The table lists the minimum direct gaps of 14 crystals that contain indium, calculated with r2SCAN in VASP. All crystal structures had first been relaxed with PBEsol, and the calculations start from these. Note on the mass column: these values follow from the formulas and are not calculated results.

| crystal | structure | mean atomic mass (u) | minimum direct gap (eV) |
|---|---|---|---|
| LiInO2 | R-3m | 38.44 | 3.2 |
| MgGaInO4 | R3m | 38.98 | 2.8 |
| ScZn2InO5 | P6_3/mmc | 41.17 | 2.2 |
| In2Ge2O7 | C2/m | 44.26 | 2.7 |
| AlInCdO4 | R3m | 45.46 | 1.6 |
| Ga2InN3 | I4/mmm | 49.38 | 2.0 |
| AlGa2In2P5 | R3m | 55.09 | 1.4 |
| LuScInN3 | Imm2 | 62.79 | 2.1 |
| Al3In2As5 | I-4m2 | 68.52 | 1.4 |
| LuIn2BiO6 | P-3m1 | 70.96 | 2.3 |
| AlInSbP | P-4m2 | 73.63 | 0.5 |
| GaInSbP | P3m1 | 84.32 | 0.3 |
| AlGa2InSb2As2 | Pm | 84.33 | 0.3 |
| CsRbInAgBr6 | F-43m | 92.05 | 0.5 |

The minimum direct gap mostly runs against the mean atomic mass: crystals with a higher mean atomic mass generally show a smaller minimum direct gap. The trend does not hold for LuIn2BiO6 and AlInCdO4. Although LuIn2BiO6 has the higher mean atomic mass, 70.96 u compared with 45.46 u, its minimum direct gap of 2.3 eV is larger than that of AlInCdO4, 1.6 eV. CsRbInAgBr6 and GaInSbP also go against the tendency. The mean atomic mass of CsRbInAgBr6 is higher, 92.05 u compared with 84.32 u, but its minimum direct gap is larger, with 0.5 eV against 0.3 eV for GaInSbP. Among the crystals, 3 contain antimony. Their mean minimum direct gap is 0.4 eV, while the other crystals have a mean of 2.0 eV.

Some of these crystals exist only on paper, and calculations like these do not show which of them can be made.